## Crystals of space group Pmm2 that contain phosphorus: lattice parameter a and band gap

All values below are calculated results, not measurements: lattice parameter a and band gap of 8 crystals of space group Pmm2 that contain phosphorus, obtained with WC using SIESTA.

```
crystal	a (Å)	band gap (eV)
AlInAsP	4.082	1.098
GaIn3P4	4.101	0.718
GaInSbP	4.221	0.000
TaNb3P4	3.320	0.000
Zn3BiP	3.850	0.000
GaIn3SbP3	4.195	0.000
GaIn3As3P	4.200	0.000
InSbAsP	4.002	0.000
```

Sorted by lattice parameter a, the band gap values are scattered without a clear pattern. The largest lattice parameter a in the table belongs to GaInSbP (4.221 Å), the smallest to TaNb3P4 (3.320 Å). 4 of the crystals contain gallium. Their mean lattice parameter a is 4.179 Å, compared with 3.813 Å for the rest.